The table lists the Young's modulus and elastic constant C12 of 12 crystals of four elements, calculated with PBEsol in the unnamed plane-wave code.

| crystal | Young's modulus (GPa) | C12 (GPa) |
|---|---|---|
| BaHf2PbO6 (P4/mmm) | 242.0 | 90.75 |
| CuAgIrRu (P3m1) | 235.7 | 164.53 |
| Zr3Al3Ag2Pd (P-62m) | 160.4 | 86.71 |
| Ga2CuPS2 (I-4m2) | 107.2 | 37.88 |
| Be2InCuS4 (I-42m) | 105.8 | 64.62 |
| Sr2VReS6 (Fm-3m) | 78.9 | 75.36 |
| Zn3HgSe2S2 (P3m1) | 67.5 | 50.56 |
| In6SbAs4P (P3m1) | 64.0 | 41.17 |
| In2CuAsSe2 (I-4m2) | 62.0 | 31.84 |
| SiGePb6O2 (P4/mmm) | 59.7 | 38.84 |
| Mg2GaCuSe4 (I-42m) | 53.2 | 50.07 |
| Mg2GaAgSe4 (I-42m) | 44.1 | 48.04 |

- Where the elastic constant C12 is higher, the Young's modulus is mostly higher too.
- Counter to this tendency, the Young's modulus of Mg2GaCuSe4 (53.2 GPa) is lower than that of Ga2CuPS2 (107.2 GPa), even though the elastic constant C12 of Mg2GaCuSe4 is higher (50.07 GPa vs 37.88 GPa).
- For the 3 crystals that contain silver, the mean elastic constant C12 comes to 99.76 GPa. The remaining crystals average 53.45 GPa.